# Mean nearest-neighbour distance, density, Fermi velocity and density of states near the Fermi level of crystals of two elements

Here are mean nearest-neighbour distance, density, Fermi velocity and density of states near the Fermi level of 11 crystals of two elements. Every number comes from an LAK calculation in VASP.

| crystal | structure | mean nearest-neighbour distance (Å) | density (g/cm³) | mean Fermi velocity (×10⁵ m/s) | DOS within 0.2 eV of the Fermi level (states/eV per atom) |
|---|---|---|---|---|---|
| LiBi | P4/mmm | 3.266 | 6.99 | 13.0 | 0.3 |
| Si3Sn | Fm-3m | 2.838 | 4.79 | 14.1 | 0.5 |
| Li3Si | Cu3Au type | 2.781 | 1.34 | 6.9 | 0.5 |
| PtMo | Pmma | 2.757 | 15.44 | 4.4 | 0.6 |
| Al3Cu | C2/m | 2.695 | 4.03 | 11.5 | 0.3 |
| VPt | Pmma | 2.686 | 14.18 | 3.2 | 1.0 |
| AlPt | CsCl type | 2.669 | 12.60 | 10.7 | 0.3 |
| TaGe | zinc blende | 2.559 | 8.16 | 4.3 | 0.7 |
| FeCo3 | Cu3Au type | 2.554 | 8.20 | 4.5 | 0.5 |
| V2Ni | antifluorite | 2.436 | 5.99 | 2.3 | 1.8 |
| CuO | P4_2/mmc | 1.963 | 5.86 | 3.0 | 0.5 |

Crystals with a higher Fermi velocity tend to have a larger mean nearest-neighbour distance as well, though not without exceptions. AlPt goes against this: its Fermi velocity is higher than that of PtMo (10.7 ×10⁵ m/s against 4.4 ×10⁵ m/s), yet its mean nearest-neighbour distance is smaller (2.669 Å against 2.757 Å). Another case of this kind concerns FeCo3 and VPt. Of the two, FeCo3 has the higher Fermi velocity, 4.5 ×10⁵ m/s as opposed to 3.2 ×10⁵ m/s, whereas its mean nearest-neighbour distance is smaller: 2.554 Å against 2.686 Å for VPt. The mean nearest-neighbour distance of LiBi is the largest in the set (3.266 Å), and that of CuO is the smallest (1.963 Å).